Using PBEsol in the unnamed plane-wave code, we calculated the minimum optical phonon frequency, estimated Vickers hardness, maximum zone-centre phonon frequency without LO shift and Poisson's ratio of 8 crystals that contain aluminium, and the results are listed below.

```
crystal             min. optical phonon at Γ (cm⁻¹)  estimated Vickers hardness (GPa)  max. phonon at Γ, no LO shift (cm⁻¹)  Poisson's ratio
AlGa2In3As6 (P3m1)                            29.34                                 5                                 350.6           0.2841
Al5Ga3Sb4As4 (Cm)                             38.33                                 5                                 375.3           0.2705
Al6SbAs5 (P3m1)                               39.03                                 6                                 381.2           0.2688
AlGa2AsP2 (C222_1)                            84.61                                 7                                 431.7           0.2532
AlGa2In3P6 (P3m1)                             36.87                                 6                                 431.9           0.2804
Al5As2P3 (Imm2)                               82.65                                 7                                 435.5           0.2730
Al2Ga3SbP4 (R3m)                              39.87                                 6                                 436.1           0.2701
Al3InBAs5 (R3m)                               36.95                                 5                                 610.2           0.2862
```

At the top end of the Poisson's ratio range sits Al3InBAs5 with 0.2862, and at the bottom end sits AlGa2AsP2 with 0.2532. In most cases, the crystals with a higher minimum optical phonon frequency show a lower Poisson's ratio.

Counterexample: Al5As2P3, minimum optical phonon frequency 82.65 cm⁻¹, Poisson's ratio 0.2730, against Al6SbAs5, minimum optical phonon frequency 39.03 cm⁻¹, Poisson's ratio 0.2688. The minimum optical phonon frequency is higher for Al5As2P3, the Poisson's ratio higher. Of the crystals listed, 3 contain indium. Their mean Poisson's ratio is 0.2836, while the others have a mean of 0.2671. Keep in mind that a calculation like this cannot show whether each crystal can be made. Some are known only on paper.